The table below listed the ionisation energy and electron affinity of 20 films that contain gallium, all calculated with PBEsol in VASP.

| crystal | crystal structure | film | ionisation energy (eV) | electron affinity (eV) |
|---|---|---|---|---|
| GaInSbN(11-20) | P3m1 | 7.8 Å | 4.6 | 4.370 |
| AlGa2N3(11-20) | P3m1 | 6.3 Å | 5.8 | 3.926 |
| GaAs(10-10) | wurtzite | 13.8 Å | 4.9 | 4.094 |
| Ga3Sb2As(100) | I-4m2 | 4.2 Å | 4.8 | 4.080 |
| Ga2BSb2As(100) | Imm2 | 7.9 Å | 4.4 | 4.396 |
| LaGaO3(001) | Pnma | 8.3 Å | 6.0 | 3.357 |
| Al5Ga3In2N10(11-20) | – | 8 Å, In at the surface | 5.3 | 3.904 |
| LiGaPb2O6(10-10) | P-31m | 18.7 Å | 6.4 | 6.314 |
| GaBN2(11-20) | R3m | 7.2 Å | 5.2 | 3.391 |
| Ga2In2AsPN2(11-20) | – | 7 Å, P at the surface | 4.6 | 4.454 |
| GaN(110) | zinc blende | 6.4 Å | 5.8 | 4.205 |
| AlGaSbAs(11-20) | R3m | 10.5 Å | 4.8 | 4.362 |
| Ga3AsP2(010) | Imm2 | 5.8 Å | 5.1 | 5.019 |
| GaInO3(0001) | R-3 | 4.7 Å | 5.3 | 3.978 |
| GaAgO2(11-20) | P3m1 | 6.3 Å | 6.2 | 5.323 |
| GaInSb2(11-20) | P3m1 | 8.9 Å | 4.8 | 3.881 |
| Al2Ga4BiSbP4(11-20) | – | 8 Å, Bi at the surface | 4.8 | 4.024 |
| GaP(10-10) | wurtzite | 10.0 Å | 5.2 | 3.886 |
| Ga3InN4(010) | Cm | 8.2 Å | 5.6 | 4.504 |
| Al2Ga3As5(010) | Cm | 4.0 Å | 5.4 | 3.772 |

In this set, the electron affinity ranged from 3.357 eV for LaGaO3(001) to 6.314 eV for LiGaPb2O6(10-10). In this table, the ionisation energy and the electron affinity showed no clear relation to each other. For the 4 entries that contain oxygen, the mean electron affinity came to 4.743 eV, whereas the other entries gave 4.142 eV.